### Defect formation energy, maximum shift of a host atom and outward shift of the neighbours across a set of aluminium vacancies

Here we collect 9 aluminium vacancies and list their defect formation energy, maximum shift of a host atom and outward shift of the neighbours. All values were calculated with PET-OMat-S, using UPET 0.3.1.

```
crystal	crystal structure	defect	defect formation energy (eV)	max. shift of a host atom (Å)	mean outward shift of neighbours (Å)
Al3Ga2InN6	P3m1	Al vacancy (site 3 of 3), cell of 35 atoms	8.67	0.35	0.309
Al6GaBN8	P-42m	Al vacancy (site 3 of 3), cell of 31 atoms	6.44	0.60	0.372
AlAs	wurtzite	Al vacancy, cell of 47 atoms	2.96	0.22	-0.192
Al3NiPtIr	P4mm	Al vacancy (next to 6 Al, 4 Ir and 4 Ni), cell of 23 atoms	2.40	0.11	-0.019
Al3Pd2	C2/m	Al vacancy (11-fold site), −1.5% biaxial strain in the (11-20) plane, cell of 29 atoms	2.13	0.16	-0.032
Al4Ni3Pt	P4/mmm	Al vacancy (13-fold site), cell of 31 atoms	1.81	0.09	-0.023
ZrAl2	P6_3/mmc	Al vacancy (site 1 of 2), cell of 35 atoms	1.68	0.24	-0.145
SrAl4	I4/mmm	Al vacancy (4-fold site), cell of 44 atoms	1.02	0.11	-0.098
Al2Cu	Pmmm	Al vacancy (next to 10 Al and 2 Cu), cell of 35 atoms	0.34	0.10	-0.055
```

You will see that defect formation energy and maximum shift of a host atom tend to rise together: where the defect formation energy is higher, the maximum shift of a host atom is mostly larger as well. A counterexample is the Al vacancy in Al3NiPtIr, which has a higher defect formation energy than the Al vacancy in ZrAl2 (2.40 eV against 1.68 eV) and still a maximum shift of a host atom that is smaller (0.11 Å against 0.24 Å). Look also at the Al vacancy in Al4Ni3Pt and the Al vacancy in SrAl4. The defect formation energy is higher for the Al vacancy in Al4Ni3Pt, with 1.81 eV against 1.02 eV for the Al vacancy in SrAl4. The maximum shift of a host atom of the Al vacancy in Al4Ni3Pt, however, is smaller: 0.09 Å for the Al vacancy in Al4Ni3Pt against 0.11 Å for the Al vacancy in SrAl4. The largest maximum shift of a host atom in the table belongs to the Al vacancy in Al6GaBN8, at 0.60 Å, and the smallest to the Al vacancy in Al4Ni3Pt, at 0.09 Å.

The defect energies assume neutral defects and atoms exchanged with the pure elements.